Effective hole mass, effective electron mass and band gap of crystals that contain lithium

The table lists 8 crystals that contain lithium together with their effective hole mass, effective electron mass and band gap, as calculated with rSCAN in VASP 6.6.1. Before these calculations, we relaxed all structures with PBEsol.

```
crystal    structure  hole mass (mₑ)  electron mass (mₑ)  band gap (eV)
CaLiSiHO4       P2_1            1.61               0.501          5.629
CaLiGeHO4       P2_1            1.80               0.477          4.548
Li2TaNbO6        R-3            1.72               0.644          3.286
LiAgS           Cmcm            0.93               0.359          2.054
CsLiO           Cmcm            3.23               0.458          1.954
LiBiO3           R-3            2.89               0.379          1.590
LiSbS2         P-3m1            0.68               0.311          1.277
BaLiBi         P-6m2            0.14               0.116          0.701
```

The band gap is largest for CaLiSiHO4 and smallest for BaLiBi, with values of 5.629 eV and 0.701 eV. Where the band gap is larger, the effective electron mass is usually larger too. A case that breaks the pattern is CaLiSiHO4 next to Li2TaNbO6. Its band gap is larger, 5.629 eV compared with 3.286 eV, and still its effective electron mass is smaller, 0.501 mₑ compared with 0.644 mₑ.